# Table: density and volume per atom of crystals of space group Amm2

Entries: 11 crystals of space group Amm2. Columns: density and volume per atom, as calculated with PET-OMAD-S+D3(BJ) in UPET. Only the mean atomic mass is not computed here. It is derived from the formula.

| crystal | density (g/cm³) | mean atomic mass (u) | volume per atom (Å³) |
|---|---|---|---|
| Al8Sb6AsP | 4.2 | 66 | 26.19 |
| ZnCd3Se4 | 5.8 | 90 | 25.78 |
| GaInP2 | 4.6 | 62 | 22.05 |
| ZrTiPb2O6 | 8.2 | 65 | 13.21 |
| Sr2ZrTiO6 | 5.3 | 41 | 12.83 |
| Sr2HfTiO6 | 6.5 | 50 | 12.67 |
| BaTiO3 | 6.2 | 47 | 12.40 |
| BaSrTi2O6 | 5.8 | 42 | 11.94 |
| ZrHf2GeO8 | 8.5 | 54 | 10.58 |
| AlB7N8 | 2.3 | 13 | 9.50 |
| ZnBe3O4 | 3.9 | 20 | 8.25 |

Crystals with a higher mean atomic mass mostly have a larger volume per atom. The comparison between ZrHf2GeO8 and Sr2ZrTiO6 breaks the pattern. The mean atomic mass is 54 u for ZrHf2GeO8 and 41 u for Sr2ZrTiO6, but the volume per atom of ZrHf2GeO8, 10.58 Å³, is smaller than the 12.83 Å³ found for Sr2ZrTiO6.

The mean volume per atom is 11.70 Å³ among the 7 crystals that contain oxygen and 20.88 Å³ among the rest. The mean atomic mass of Al8Sb6AsP is 66 u, that of ZrTiPb2O6 is 65 u, nearly the same. The volume per atom is 26.19 Å³ for Al8Sb6AsP but 13.21 Å³ for ZrTiPb2O6. Of all entries, Al8Sb6AsP has the largest volume per atom at 26.19 Å³, while ZnBe3O4 has the smallest at 8.25 Å³. Some of these crystals exist only on paper, and the calculations do not tell which of them can be made.